### Heat capacity at 300 K and Young's modulus computed for crystals that contain nickel

For 9 crystals that contain nickel we calculated the heat capacity at 300 K and Young's modulus with PET-OMAD-S, using UPET 0.3.1, and the results are collected in the table below.

| crystal | structure | isobaric heat capacity at 300 K (J/(K·mol of atoms)) | Young's modulus (GPa) |
|---|---|---|---|
| Sc2NiPd | Heusler | 24.3 | 107 |
| HfAlNi2 | Heusler | 23.9 | 129 |
| TiNiSn | half-Heusler | 23.3 | 174 |
| AlNi | C2/m | 22.6 | 183 |
| ZrNiSi | Pnma | 22.5 | 237 |
| Ni4Mo | I4/m | 23.4 | 246 |
| HfNiSi | Pnma | 22.6 | 251 |
| TiNiSi | Pnma | 21.8 | 260 |
| Al3NiIrRu | P4mm | 22.5 | 271 |

The heat capacity at 300 K is highest for Sc2NiPd (24.3 J/(K·mol of atoms)) and lowest for TiNiSi (21.8 J/(K·mol of atoms)). On the whole, crystals with a higher heat capacity at 300 K tend to have a lower Young's modulus, although the trend is not without exceptions. Ni4Mo and AlNi go against this tendency: with a heat capacity at 300 K of 23.4 J/(K·mol of atoms), Ni4Mo exceeds AlNi (22.6 J/(K·mol of atoms)) in this respect, yet its Young's modulus, 246 GPa, is higher than that of AlNi, 183 GPa. A further case is HfNiSi compared with ZrNiSi: the heat capacity at 300 K of HfNiSi is higher (22.6 J/(K·mol of atoms) against 22.5 J/(K·mol of atoms)), and still its Young's modulus of 251 GPa is higher than the 237 GPa found for ZrNiSi. TiNiSn and Ni4Mo differ little in heat capacity at 300 K, at 23.3 J/(K·mol of atoms) and 23.4 J/(K·mol of atoms), but clearly in Young's modulus, at 174 GPa and 246 GPa. Replacing one element by its heavier group neighbours raises the heat capacity at 300 K at each step: TiNiSi 21.8 J/(K·mol of atoms), ZrNiSi 22.5 J/(K·mol of atoms), HfNiSi 22.6 J/(K·mol of atoms). The 3 crystals that contain silicon have a mean heat capacity at 300 K of 22.3 J/(K·mol of atoms), compared with 23.3 J/(K·mol of atoms) for the others.